### Band gap and effective hole mass for crystals that contain silicon

Below are the band gap and effective hole mass of 7 crystals that contain silicon, each obtained from an LDA calculation in SIESTA. Geometries come from an earlier relaxation with PBE.

```
crystal      structure  band gap (eV)  hole mass (mₑ)
SiGe                Cm          0.504             0.1
HfSi2C3           P3m1          0.878             2.2
SiGeSn2O8         Pmmm          0.647             1.6
SiGeO4          I4_1md          2.433             1.3
SiCO4           P4/nbm          1.067             1.7
Si3GeSn4O16       Pmm2          1.424             1.4
Si4GeC5          I-4m2          1.340             0.5
```

Across these crystals, the band gap does not follow the effective hole mass in any clear way.